Maximum shift of a host atom and outward shift of the neighbours across point defects in crystals that contain zinc

This table gives maximum shift of a host atom and outward shift of the neighbours for 15 point defects in crystals that contain zinc. Calculations done in UPET at the PET-OMat-S level.

| crystal | crystal structure | defect | max. shift of a host atom (Å) | mean outward shift of neighbours (Å) |
|---|---|---|---|---|
| ZnGeP2 | I-42d | Zn vacancy, cell of 31 atoms | 0.219 | -0.213 |
| ZnSnSb2 | I-42d | Zn-on-Sn antisite, cell of 32 atoms | 0.182 | -0.181 |
| CdZnS2 | P3m1 | S vacancy (next to 1 Cd and 3 Zn), cell of 31 atoms | 0.953 | -0.148 |
| ZnBeSe2 | P3m1 | Zn vacancy, cell of 35 atoms | 0.196 | -0.146 |
| MgZn4O5 | I-4 | Mg-on-Zn antisite, cell of 40 atoms | 0.023 | -0.017 |
| InGaZnO4 | R3m | O vacancy (next to 1 Ga and 3 In), cell of 27 atoms | 0.108 | -0.017 |
| ZnCdO2 | P3m1 | O vacancy (next to 1 Cd and 3 Zn), cell of 35 atoms | 0.498 | -0.002 |
| Mg3ZnSe4 | R-3m | Zn vacancy, cell of 31 atoms | 0.048 | 0.042 |
| Zn3Cd4SeS6 | R3m | Se-on-S antisite (site 1 of 6), cell of 42 atoms | 0.111 | 0.087 |
| ZnCoSiO4 | Imma | Co vacancy, cell of 27 atoms | 0.121 | 0.113 |
| Zn3CdAs8 | C222 | Cd-on-Zn antisite (site 2 of 2), cell of 24 atoms | 0.145 | 0.130 |
| Zn4Te3Se | Amm2 | Te-on-Se antisite, cell of 32 atoms | 0.150 | 0.133 |
| MnZnF4 | Cmmm | Mn vacancy, cell of 23 atoms | 0.278 | 0.155 |
| Zn2CdO3 | Cm | Cd-on-Zn antisite (site 2 of 4), cell of 36 atoms | 0.205 | 0.187 |
| Mg5ZnS6 | C2/m | Mg-on-S antisite (next to 6 Mg), cell of 24 atoms | 0.385 | 0.207 |

The S vacancy in CdZnS2 has the largest maximum shift of a host atom in the table, 0.953 Å. The Mg-on-Zn antisite in MgZn4O5 has the smallest, 0.023 Å. Outward shift of the neighbours and maximum shift of a host atom do not follow each other here in any clear way. The 3 crystals that contain sulfur average 0.483 Å in maximum shift of a host atom. The others average 0.181 Å. Outward shift of the neighbours is almost equal for the S vacancy in CdZnS2 and the Zn vacancy in ZnBeSe2, at -0.148 Å and -0.146 Å. But maximum shift of a host atom is 0.953 Å for the S vacancy in CdZnS2 and 0.196 Å for the Zn vacancy in ZnBeSe2.